## Lattice parameter b, degree of spin polarisation near the Fermi level and lattice parameter c across crystals of space group P2_1 that contain silicon

The table below lists the lattice parameter b, degree of spin polarisation near the Fermi level and lattice parameter c of 7 crystals of space group P2_1 that contain silicon, all calculated with PBEsol in the unnamed code.

| crystal | b (Å) | degree of spin polarisation (%) | c (Å) |
|---|---|---|---|
| Mn2SiGe | 4.554 | 42.7 | 4.558 |
| Fe2SiGe | 4.505 | 34.0 | 4.512 |
| CoRuSiGe | 4.678 | 18.5 | 4.647 |
| CoRuSi2 | 4.561 | 13.1 | 4.567 |
| CrCoSi2 | 4.404 | 10.0 | 4.519 |
| FeMoSi2 | 4.621 | 3.9 | 4.680 |
| NbMnSi2 | 4.806 | 0.5 | 4.772 |

The degree of spin polarisation near the Fermi level runs from 0.5 % for NbMnSi2 up to 42.7 % for Mn2SiGe. On the whole, degree of spin polarisation near the Fermi level goes down as lattice parameter c goes up: where the lattice parameter c is larger, the degree of spin polarisation near the Fermi level tends to be lower.

CoRuSiGe and CrCoSi2 go against this. CoRuSiGe has the larger lattice parameter c of the two (4.647 Å against 4.519 Å), yet its degree of spin polarisation near the Fermi level is higher: 18.5 % against 10.0 %. 3 of the crystals contain germanium. Their degree of spin polarisation near the Fermi level averages 31.7 %, while the others come to 6.9 %. Fe2SiGe and CrCoSi2 have nearly the same lattice parameter c (4.512 Å and 4.519 Å) but clearly different values of degree of spin polarisation near the Fermi level: 34.0 % and 10.0 %.